Listed below are 8 crystals of space group F-43m together with their density and transverse speed of sound, each obtained from an LDA calculation in SIESTA.

```
crystal,density (g/cm³),transverse speed of sound (km/s)
HfMnIrGe,14.648,2.2
Mn2FeSb,9.529,3.0
LiMgPtSn,8.816,2.3
LiYCu4,6.955,2.4
ZnGa4CdO8,6.475,3.3
Li2CuGe,5.023,3.2
ZnAl4CdO8,5.011,4.0
Mg4HfSiO8,5.002,3.9
```

The highest transverse speed of sound in the table belongs to ZnAl4CdO8 (4.0 km/s). The lowest transverse speed of sound belongs to HfMnIrGe (2.2 km/s). There is a general tendency for the transverse speed of sound to be lower where the density is higher, although the pattern is not strict.

Mn2FeSb and LiMgPtSn illustrate an exception: the density of Mn2FeSb (9.529 g/cm³) is higher than that of LiMgPtSn (8.816 g/cm³), but the transverse speed of sound of Mn2FeSb (3.0 km/s) is higher than that of LiMgPtSn (2.3 km/s). Among the crystals that contain oxygen, 3 in all, the mean transverse speed of sound comes to 3.7 km/s, whereas the other entries give a mean of 2.6 km/s.